This table contains the band gap and lattice parameter a of 8 crystals of space group F-43m that contain hydrogen. All values were obtained from calculations with PBE in Quantum ESPRESSO 7.5.

```
crystal    band gap (eV)  a (Å)
SrLiTiH6           0.000  7.670
SrMgFeH6           1.533  6.985
MgZnFeH6           2.007  6.329
BaLiTiH6           0.000  7.913
CaLiTiH6           0.000  7.462
CsRbKScH6          2.891  9.284
CaMgFeH6           1.613  6.719
LiTiPbH6           0.000  7.473
```

Within this table, the band gap and the lattice parameter a show no clear relation to each other.